Table of net spin moment per atom, mean nearest-neighbour distance, formation energy and extinction coefficient at 589 nm for crystals that contain gallium

The following table holds calculated net spin moment per atom, mean nearest-neighbour distance, formation energy and extinction coefficient at 589 nm for 6 crystals that contain gallium. The calculations used r2SCAN and were run in VASP 6.6.1.

| crystal | net moment per atom (μB) | mean nearest-neighbour distance (Å) | formation energy (eV/atom) | extinction coefficient at 589 nm |
|---|---|---|---|---|
| GdGaO3 (cubic perovskite) | 1.4 | 2.07 | -2.78 | 0.00 |
| ZnGa2In2CuO8 (Pm) | 0.1 | 1.97 | -1.73 | 0.07 |
| PrGaO3 (cubic perovskite) | 0.4 | 2.08 | -2.86 | 0.08 |
| NdGaO3 (cubic perovskite) | 0.6 | 2.08 | -2.75 | 0.13 |
| GaInCuO4 (R3m) | 0.1 | 1.97 | -1.58 | 0.14 |
| Mn4Ga5Ni (P4/mmm) | 1.1 | 2.61 | -0.25 | 2.80 |

The extinction coefficient at 589 nm ranges from 0.00 for GdGaO3 to 2.80 for Mn4Ga5Ni. As a tendency, the formation energy is higher in those crystals whose extinction coefficient at 589 nm is higher. PrGaO3 and GdGaO3 depart from this pattern. The extinction coefficient at 589 nm is higher for PrGaO3 (0.08) than for GdGaO3 (0.00), yet the formation energy of PrGaO3, at -2.86 eV/atom, is lower than the -2.78 eV/atom found for GdGaO3.